## Exercise: density, volume per atom and Fermi velocity for a set of crystals of space group P6/mmm

Consider the following 9 crystals of space group P6/mmm. Their density, volume per atom and Fermi velocity were calculated using VASP at the SCAN level, and the results are given in the table. The mean atomic mass column is obtained from the formula alone, not from the computed results.

```
crystal  density (g/cm³)  volume per atom (Å³)  mean Fermi velocity (×10⁵ m/s)  mean atomic mass (u)
VB2                  5.2                 7.716                             5.1                 24.19
Al                   2.7                16.879                            13.6                 26.98
NbB2                 6.9                 9.185                             8.6                 38.18
Ti                   4.7                17.016                             2.2                 47.87
TaB2                12.4                 9.040                             9.2                 67.52
HfSi2                8.2                15.897                             8.0                 78.22
Zr                   6.6                22.970                             3.4                 91.22
Nb                   8.5                18.212                             4.8                 92.91
Ta                  16.8                17.898                             5.1                180.95
```

Crystals with a larger volume per atom tend, on the whole, to have a higher mean atomic mass as well. Compare Al with TaB2: Al has the larger volume per atom, 16.879 Å³ as against 9.040 Å³, and yet its mean atomic mass (26.98 u) is lower than that of TaB2 (67.52 u). The largest volume per atom in the table belongs to Zr, at 22.970 Å³, and the smallest to VB2, at 7.716 Å³.